### Volume per atom and density across crystals that contain oxygen

Here are calculated volume per atom and density for 15 crystals that contain oxygen. The calculations were done with LDA in the unnamed code. The mean atomic mass needs no calculation and follows directly from each formula.

```json
[
  {"crystal": "CsMgBiO3", "structure": "R3m", "volume per atom (Å³)": 21.48, "mean atomic mass (u)": 69, "density (g/cm³)": 5.3},
  {"crystal": "LaRuAsO", "structure": "P4/nmm", "volume per atom (Å³)": 17.21, "mean atomic mass (u)": 83, "density (g/cm³)": 8.0},
  {"crystal": "Ag2O", "structure": "Pn-3m", "volume per atom (Å³)": 16.61, "mean atomic mass (u)": 77, "density (g/cm³)": 7.7},
  {"crystal": "SiO2", "structure": "P4_32_12", "volume per atom (Å³)": 14.04, "mean atomic mass (u)": 20, "density (g/cm³)": 2.4},
  {"crystal": "TeO2", "structure": "P2_12_12_1", "volume per atom (Å³)": 13.97, "mean atomic mass (u)": 53, "density (g/cm³)": 6.3},
  {"crystal": "SiO2", "structure": "Fddd", "volume per atom (Å³)": 13.49, "mean atomic mass (u)": 20, "density (g/cm³)": 2.5},
  {"crystal": "In2CdO4", "structure": "spinel", "volume per atom (Å³)": 13.42, "mean atomic mass (u)": 58, "density (g/cm³)": 7.2},
  {"crystal": "KCdCO3F", "structure": "P-6m2", "volume per atom (Å³)": 13.15, "mean atomic mass (u)": 33, "density (g/cm³)": 4.2},
  {"crystal": "Al2O3", "structure": "Pnnm", "volume per atom (Å³)": 13.08, "mean atomic mass (u)": 20, "density (g/cm³)": 2.6},
  {"crystal": "GaIn15O24", "structure": "R-3", "volume per atom (Å³)": 12.53, "mean atomic mass (u)": 54, "density (g/cm³)": 7.2},
  {"crystal": "CO2", "structure": "Cmce", "volume per atom (Å³)": 12.37, "mean atomic mass (u)": 15, "density (g/cm³)": 2.0},
  {"crystal": "SnO2", "structure": "Amm2", "volume per atom (Å³)": 11.86, "mean atomic mass (u)": 50, "density (g/cm³)": 7.0},
  {"crystal": "ZnO", "structure": "P4_2/mnm", "volume per atom (Å³)": 11.85, "mean atomic mass (u)": 41, "density (g/cm³)": 5.7},
  {"crystal": "RbAsO3", "structure": "cubic perovskite", "volume per atom (Å³)": 11.13, "mean atomic mass (u)": 42, "density (g/cm³)": 6.2},
  {"crystal": "CuO", "structure": "rock salt", "volume per atom (Å³)": 8.76, "mean atomic mass (u)": 40, "density (g/cm³)": 7.5}
]
```

Of all entries, LaRuAsO has the highest density, at 8.0 g/cm³, and CO2 has the lowest, at 2.0 g/cm³. Sorting by density puts the crystals roughly, but not exactly, in order of rising mean atomic mass. One case against the trend: for CuO the density is 7.5 g/cm³ and the mean atomic mass is 40 u, for CsMgBiO3 the density is 5.3 g/cm³ and the mean atomic mass is 69 u. The higher density here comes with the lower mean atomic mass. Volume per atom: 21.48 Å³ for CsMgBiO3, 8.76 Å³ for CuO. This is why CsMgBiO3 ends up less dense despite its heavier atoms. Density is mass per atom divided by volume per atom, and the volume ratio wins.

Not every crystal here is known to be makeable. Calculations like these don't answer that question, and some of the crystals exist only on paper.